Young's modulus, density and lattice parameter a of crystals of space group Pmn2_1

Let us work through a set of 6 crystals of space group Pmn2_1. Their Young's modulus, density and lattice parameter a were calculated with CP2K 2026.2 at the PBE level and are listed below. The mean atomic mass is not a result of the calculations. It follows directly from the chemical formula. Measured volumes are usually a bit smaller than those from PBE, and measured densities a bit higher.

```
crystal  mean atomic mass (u)  Young's modulus (GPa)  density (g/cm³)  a (Å)
HgCdSe2                 117.7                   38.1             6.38   4.43
Pb2SeS                  131.4                   62.8             7.57   4.33
TiPdSi2                  52.6                  103.1             5.95   3.91
SiGe2                    57.8                  124.9             4.22   4.01
NiPdGe2                  77.6                  129.5             8.31   3.59
Ge3C                     57.5                  163.7             5.39   3.63
```

As a rule, a higher Young's modulus tends to come with a smaller lattice parameter a in this table, though not in every case. Compare SiGe2 and TiPdSi2. SiGe2 has the higher Young's modulus, 124.9 GPa against 103.1 GPa. But its lattice parameter a, 4.01 Å, is larger than the 3.91 Å of TiPdSi2. The Young's modulus ranges from 38.1 GPa for HgCdSe2 up to 163.7 GPa for Ge3C.